**Computed band gap and effective electron mass of crystals that contain nitrogen**

We calculated band gap and effective electron mass for 16 crystals that contain nitrogen. The runs used AM05 in SIESTA. Results are in the table. Before these calculations, the structures were relaxed with PBEsol. The calculations do not give the mean atomic mass. The formula fixes it.

| crystal | mean atomic mass (u) | band gap (eV) | electron mass (mₑ) |
|---|---|---|---|
| Y2GaN3 (P3m1) | 48.26 | 1.0 | 0.29 |
| Sc2GaN3 (P3m1) | 33.61 | 2.4 | 0.32 |
| BN (wurtzite) | 12.41 | 5.1 | 0.41 |
| YAl2GaN4 (Pmmm) | 33.58 | 1.7 | 0.34 |
| Zr3Si3N8 (R3) | 33.57 | 2.4 | 1.06 |
| AlGa2N3 (Cm) | 34.74 | 2.7 | 0.22 |
| Sc5GaN6 (P-6m2) | 31.55 | 0.9 | 0.51 |
| Y5GaN6 (P-6m2) | 49.86 | 1.0 | 0.36 |
| Si3Ge3N8 (R3) | 29.59 | 3.1 | 0.40 |
| GeSn2N4 (P2_1/m) | 52.30 | 0.6 | 0.13 |
| ScAl2GaN4 (R-3m) | 28.08 | 1.2 | 0.45 |
| Al2Ga3InAsN5 (P3) | 43.58 | 1.4 | 0.17 |
| Al2Ga3InN6 (P31m) | 38.50 | 2.2 | 0.21 |
| YSc6Ga3N10 (Pm) | 35.39 | 0.8 | 0.40 |
| ScAl2GaN4 (Cm) | 28.08 | 3.1 | 0.29 |
| Al2Ga3InAs2N4 (P1) | 48.65 | 1.3 | 0.13 |

Mean effective electron mass: 0.17 mₑ for the 3 crystals that contain indium, 0.40 mₑ for the rest. In most cases, a larger effective electron mass goes with a lower mean atomic mass. Y5GaN6 and AlGa2N3 go against this. Y5GaN6 has the larger effective electron mass (0.36 mₑ against 0.22 mₑ), yet its mean atomic mass is higher: 49.86 u against 34.74 u. Not every crystal here is known to be possible to make. Some exist only on paper. Calculations of this kind do not settle that.